The data set covers 8 crystals with the fcc structure. For each of them it gives the longitudinal speed of sound, Poisson's ratio and density of states near the Fermi level, calculated with SCAN using VASP.

```json
[
  {"crystal": "Ni", "longitudinal speed of sound (km/s)": 6.6, "Poisson's ratio": 0.291, "DOS within 0.2 eV of the Fermi level (states/eV per atom)": 1.2},
  {"crystal": "Ti", "longitudinal speed of sound (km/s)": 6.3, "Poisson's ratio": 0.347, "DOS within 0.2 eV of the Fermi level (states/eV per atom)": 1.6},
  {"crystal": "Al", "longitudinal speed of sound (km/s)": 6.2, "Poisson's ratio": 0.371, "DOS within 0.2 eV of the Fermi level (states/eV per atom)": 0.4},
  {"crystal": "Ir", "longitudinal speed of sound (km/s)": 5.7, "Poisson's ratio": 0.227, "DOS within 0.2 eV of the Fermi level (states/eV per atom)": 0.8},
  {"crystal": "Cu", "longitudinal speed of sound (km/s)": 5.2, "Poisson's ratio": 0.334, "DOS within 0.2 eV of the Fermi level (states/eV per atom)": 0.3},
  {"crystal": "Pd", "longitudinal speed of sound (km/s)": 4.6, "Poisson's ratio": 0.401, "DOS within 0.2 eV of the Fermi level (states/eV per atom)": 2.0},
  {"crystal": "Zr", "longitudinal speed of sound (km/s)": 4.5, "Poisson's ratio": 0.332, "DOS within 0.2 eV of the Fermi level (states/eV per atom)": 1.4},
  {"crystal": "Ag", "longitudinal speed of sound (km/s)": 3.8, "Poisson's ratio": 0.370, "DOS within 0.2 eV of the Fermi level (states/eV per atom)": 0.3}
]
```

Sorting the entries by density of states near the Fermi level does not put them in any recognisable order of longitudinal speed of sound.